Listed below are 18 films that contain platinum with their density of states near the Fermi level and work function. All values were computed with PBE using VASP 6.6.1. All calculations use structures previously relaxed with PBEsol.

```
crystal            crystal structure                     film  DOS within 0.2 eV of the Fermi level (states/eV per atom)  work function (eV)
Fe2PdPt(110)                    Pmmm                    6.5 Å                                                        0.9               4.880
PdPtSiGe(010)                 P2_1/m                    7.2 Å                                                        0.4               4.683
PtTe2(10-10)               CdI2 type                   10.5 Å                                                        0.3               4.816
Al4CuPt(100)                    I422                   12.2 Å                                                        0.4               4.271
PdPtSn8(100)                    C222                   12.9 Å                                                        0.5               4.184
Fe3Co4Ni6Pt2(100)                  –  11 Å, Pt at the surface                                                        1.2               5.228
PdPt(101)                     P4/mmm                   13.5 Å                                                        1.9               5.469
Fe3Co5Pt2(110)                     –  10 Å, Pt at the surface                                                        0.9               5.360
Pt2SiGe(100)                  Pmn2_1                    7.2 Å                                                        0.4               4.759
Cu2Pt(100)                    I4/mmm                    6.9 Å                                                        0.5               4.566
AuPt(101)                     P4/mmm                    9.1 Å                                                        0.9               5.181
Fe2Co3NiPt(100)                    –  10 Å, Pt at the surface                                                        1.0               5.102
NiPtTe2(11-20)                   R3m                    5.8 Å                                                        0.7               4.721
FeCo2Pt(001)                       –   9 Å, Fe at the surface                                                        0.9               4.752
CoNi2CuPt(001)                     –  12 Å, Pt at the surface                                                        1.3               5.385
PtSn(10-10)                NiAs type                   14.3 Å                                                        0.4               4.277
CoPtSiGe(100)                 Pmn2_1                    7.0 Å                                                        0.7               4.706
VPt3(100)                     I4/mmm                    7.7 Å                                                        1.1               5.092
```

The work function ranges from 4.184 eV for PdPtSn8(100) to 5.469 eV for PdPt(101). Crystals with a higher density of states near the Fermi level tend to have a larger work function. A deviation: PdPtSn8(100) has density of states near the Fermi level 0.5 states/eV per atom and work function 4.184 eV, while PtTe2(10-10) has density of states near the Fermi level 0.3 states/eV per atom and work function 4.816 eV. Although the density of states near the Fermi level of PdPtSn8(100) is higher, its work function is smaller. VPt3(100) and Fe3Co5Pt2(110) also depart from the tendency. VPt3(100) has the higher density of states near the Fermi level (1.1 states/eV per atom against 0.9 states/eV per atom), but its work function, 5.092 eV, is smaller than that of Fe3Co5Pt2(110), 5.360 eV. The 6 crystals that contain cobalt have a mean work function of 5.089 eV, the remaining ones 4.742 eV.